A table of crystals of 5 elements and their bulk modulus and formation energy

This table collects 13 crystals of 5 elements together with their bulk modulus and formation energy. The values come from calculations with MACE-MPA-0, run in MACE.

| crystal | bulk modulus (GPa) | formation energy (eV/atom) |
|---|---|---|
| HfSi2Ge3Sn2O16 (Pmm2) | 210.31 | -2.190 |
| ZrHfTiNbO8 (Pmmm) | 204.84 | -3.213 |
| Y2Sc2AlInN6 (P2/m) | 181.25 | -1.252 |
| KSrZrNbO6 (P4/nmm) | 153.38 | -2.973 |
| AlInSiGeO7 (P1) | 151.99 | -2.396 |
| La2AlPt4Si2Ge (P2_1/m) | 113.05 | -1.085 |
| LaYSiGeO7 (P1) | 111.20 | -3.066 |
| RbLiTaNbO6 (R3m) | 110.43 | -2.641 |
| Y4Al2Si4SnPb (P-1) | 70.23 | -0.496 |
| Al2Ga2In2SbAs5 (C2) | 58.16 | -0.295 |
| Zn4Hg4TeSe3S4 (P3m1) | 49.55 | -0.422 |
| Al3GaIn6B2Sb12 (P1) | 46.59 | 0.041 |
| Si3GeP4SeO (P1) | 44.83 | -0.464 |

Crystals with a higher formation energy mostly have a lower bulk modulus. HfSi2Ge3Sn2O16 and LaYSiGeO7 go against this. With -2.190 eV/atom, HfSi2Ge3Sn2O16 has the higher formation energy (for LaYSiGeO7 it is -3.066 eV/atom), but the bulk modulus of HfSi2Ge3Sn2O16, 210.31 GPa, is higher than that of LaYSiGeO7, 111.20 GPa. The formation energy runs from -3.213 eV/atom for ZrHfTiNbO8 up to 0.041 eV/atom for Al3GaIn6B2Sb12. If you take only the 7 crystals that contain oxygen, their formation energy averages -2.420 eV/atom, compared with -0.585 eV/atom for the rest. Keep in mind that calculations like these don't tell us whether all of these crystals can actually be made. Some of them exist only on paper.